For 8 crystals of space group P-1 that contain arsenic, the table gives the lattice parameter c, band gap and volume per atom as calculated with PBEsol in VASP 6.6.1.

```json
[
  {"crystal": "BaCdAs2O7", "c (Å)": 7.736, "band gap (eV)": 2.6, "volume per atom (Å³)": 14.67},
  {"crystal": "SrCdAs2O7", "c (Å)": 7.451, "band gap (eV)": 2.5, "volume per atom (Å³)": 13.69},
  {"crystal": "NbAsO4", "c (Å)": 8.046, "band gap (eV)": 2.3, "volume per atom (Å³)": 13.34},
  {"crystal": "VCdAsO6", "c (Å)": 7.136, "band gap (eV)": 1.4, "volume per atom (Å³)": 11.64},
  {"crystal": "Fe2SbAsS2", "c (Å)": 5.832, "band gap (eV)": 0.5, "volume per atom (Å³)": 14.96},
  {"crystal": "PdPtAs4", "c (Å)": 6.150, "band gap (eV)": 0.3, "volume per atom (Å³)": 19.45},
  {"crystal": "MnAs4", "c (Å)": 6.238, "band gap (eV)": 0.0, "volume per atom (Å³)": 17.76},
  {"crystal": "Zn2AsO5", "c (Å)": 6.569, "band gap (eV)": 0.0, "volume per atom (Å³)": 12.40}
]
```

Where the band gap is larger, the lattice parameter c tends to be larger too. Compare Fe2SbAsS2 and Zn2AsO5. The band gap of Fe2SbAsS2 is larger, 0.5 eV against 0.0 eV, but its lattice parameter c is smaller: 5.832 Å against 6.569 Å. If we take the 3 crystals that contain cadmium, their band gap averages 2.2 eV. The rest average 0.6 eV.